# Density, mean nearest-neighbour distance and minimum direct gap of selected crystals of space group Cm

Using CP2K at the PBE level, the density, mean nearest-neighbour distance and minimum direct gap were obtained for 8 crystals of space group Cm. They are listed below.

| crystal | density (g/cm³) | mean nearest-neighbour distance (Å) | minimum direct gap (eV) |
|---|---|---|---|
| Ga3B3AsN5 | 4.603 | 1.6544 | 0.42 |
| Si2Ge3C5 | 4.722 | 1.8339 | 1.19 |
| ScAl2N3 | 3.284 | 1.9295 | 3.63 |
| Al3GaIn2N6 | 5.125 | 1.9615 | 1.59 |
| ScGaN2 | 4.466 | 2.0189 | 2.76 |
| MgSn5O6 | 5.076 | 2.1654 | 1.75 |
| La3YO6 | 6.198 | 2.3543 | 3.91 |
| Hg2Pb2Te3Se | 7.250 | 2.8590 | 0.61 |

- Of all the entries, Hg2Pb2Te3Se has the highest density, at 7.250 g/cm³. The lowest is that of ScAl2N3, at 3.284 g/cm³.
- The density and the mean nearest-neighbour distance tend to rise together.
- The tendency does not hold for Ga3B3AsN5 and ScAl2N3. Although Ga3B3AsN5 has the higher density of the two (4.603 g/cm³, 3.284 g/cm³), its mean nearest-neighbour distance of 1.6544 Å is smaller than the 1.9295 Å of ScAl2N3.
- Splitting the table, the 4 crystals that contain nitrogen average 4.370 g/cm³ in density, while the others average 5.812 g/cm³.